The calculations used PBEsol in Quantum ESPRESSO and cover 10 crystals of space group P4/mmm. For each, the table gives the volume per atom and formation energy.

| crystal | volume per atom (Å³) | formation energy (eV/atom) |
|---|---|---|
| NbCrN2 | 9.664 | -0.878 |
| Ba2MnFeO6 | 11.911 | -2.135 |
| BaCaTi2O6 | 11.963 | -3.211 |
| Zr2Ta2PC2N | 12.808 | -0.831 |
| SrHf3O6 | 13.427 | -2.754 |
| TiCu | 13.645 | -0.067 |
| Al4CuRh | 16.290 | -0.354 |
| Ca6GeSnO2 | 21.053 | -1.672 |
| CuGeTe2 | 22.402 | 0.032 |
| Hg2TeS | 24.016 | 0.001 |

The largest volume per atom in the table belongs to Hg2TeS, at 24.016 Å³, and the smallest volume per atom to NbCrN2, at 9.664 Å³. On the whole, the formation energy and the volume per atom rise together, with a higher formation energy mostly matching a larger volume per atom. NbCrN2 and SrHf3O6 run against this tendency. NbCrN2 has the higher formation energy of the two (-0.878 eV/atom against -2.754 eV/atom), yet its volume per atom is smaller (9.664 Å³ against 13.427 Å³).